Densities of states near the Fermi level for crystals of space group P4/mmm

For 7 crystals of space group P4/mmm, the table shows densities of states near the Fermi level. These are results of optB86b-vdW calculations run in VASP 6.6.1. The structures used here were relaxed in advance at the r2SCAN level. The column of mean atomic mass needs no calculation, only the formula.

```
crystal	mean atomic mass (u)	DOS within 0.2 eV of the Fermi level (states/eV per atom)
Na2Mg3P2S	27	0.2
InH2F	34	0.1
Sr2NbFeO6	42	0.3
KCu4Se3	66	0.4
BaSrTa2O6	68	0.2
Nb5Co4W	88	1.1
Zr4AgAu	112	0.6
```

- The lowest density of states near the Fermi level is that of InH2F, 0.1 states/eV per atom. The highest is that of Nb5Co4W, 1.1 states/eV per atom.
- Crystals with a higher density of states near the Fermi level mostly have a higher mean atomic mass as well.
- Not every pair follows the tendency. Sr2NbFeO6 has a higher density of states near the Fermi level than BaSrTa2O6 (0.3 states/eV per atom and 0.2 states/eV per atom), but its mean atomic mass is lower (42 u and 68 u).